Here are 8 crystals that contain sulfur, each with its shear modulus, density, Debye temperature and volume per atom as calculated with vdW-DF-C09 in SIESTA 5.4.2.

\begin{tabular}{lrrrrr}
\hline
crystal & structure & shear modulus (GPa) & density (g/cm³) & elastic Debye temperature (K) & volume per atom (Å³) \\
\hline
WSO2 & P4/mmm & 90.11 & 6.040 & 498.29 & 17.0 \\
Ca2SO & P4/mmm & 54.69 & 2.874 & 542.07 & 18.5 \\
WS2O & P4/mmm & 63.35 & 5.285 & 419.24 & 20.7 \\
Li2ZnSnS4 & I-42m & 19.02 & 3.206 & 293.84 & 21.1 \\
Ag2PbS2 & P-3m1 & 20.64 & 7.509 & 200.00 & 21.5 \\
W2S5O & I4/mmm & 43.56 & 4.941 & 349.65 & 22.9 \\
WS3 & ReO3 type & 43.83 & 4.613 & 350.42 & 25.2 \\
Cs2HgS & Heusler & 9.83 & 6.078 & 130.97 & 34.0 \\
\hline
\end{tabular}

The shear modulus is highest for WSO2 (90.11 GPa) and lowest for Cs2HgS (9.83 GPa). The shear modulus mostly goes up with the Debye temperature.

Compare Ca2SO and WSO2. The Debye temperature is 542.07 K for Ca2SO and 498.29 K for WSO2, so Ca2SO has the higher Debye temperature. Still, its shear modulus of 54.69 GPa is lower than the 90.11 GPa of WSO2. The 4 crystals that contain oxygen have a mean shear modulus of 62.93 GPa, the rest one of 23.33 GPa.